The following table gathers 6 crystals of space group Cmmm that contain oxygen. For each of them, the minimum direct gap, lattice parameter a, density and lattice parameter b were obtained by calculation with PBEsol+U in VASP.

| crystal | minimum direct gap (eV) | a (Å) | density (g/cm³) | b (Å) |
|---|---|---|---|---|
| SiGeO4 | 2.8 | 6.081 | 5.232 | 6.14 |
| TiGeO4 | 1.5 | 6.426 | 5.006 | 6.47 |
| GeSnO4 | 0.8 | 6.477 | 6.484 | 6.58 |
| HfTi3O8 | 2.3 | 6.584 | 5.627 | 6.62 |
| HfSn3O8 | 1.8 | 6.762 | 7.463 | 6.78 |
| Zr3HfO8 | 3.6 | 6.845 | 6.355 | 6.85 |

In this table the lattice parameter a and the lattice parameter b put the crystals in precisely the same order. Of all the crystals in the table, Zr3HfO8 has the largest lattice parameter a, 6.845 Å, and SiGeO4 the smallest, 6.081 Å.